Calculated formation energy and volume per atom of crystals of space group R3m

The table below lists the formation energy and volume per atom of 10 crystals of space group R3m. All values were calculated with PET-OMat-S in UPET.

| crystal | formation energy (eV/atom) | volume per atom (Å³) |
|---|---|---|
| CoNi3N | 0.216 | 10.6 |
| CoNiSi2Ge2 | -0.255 | 14.1 |
| BeGeAsP | -0.153 | 18.9 |
| In2B3Sb5 | 0.386 | 24.1 |
| MgCd3HgS5 | -0.693 | 25.7 |
| Si3Sn2 | 0.162 | 26.3 |
| Cd5Hg3Se4S4 | -0.451 | 28.3 |
| Cd3Hg2Se3S2 | -0.434 | 28.7 |
| BaSrHf2Au4Bi4 | -0.355 | 29.8 |
| K2MoBr3Cl3 | -1.410 | 31.0 |

A tendency was apparent for the formation energy to be lower in crystals whose volume per atom was larger. This did not hold for BaSrHf2Au4Bi4 and MgCd3HgS5. The volume per atom of BaSrHf2Au4Bi4, 29.8 Å³, exceeded that of MgCd3HgS5, 25.7 Å³, but the formation energy of BaSrHf2Au4Bi4 was higher, at -0.355 eV/atom against -0.693 eV/atom.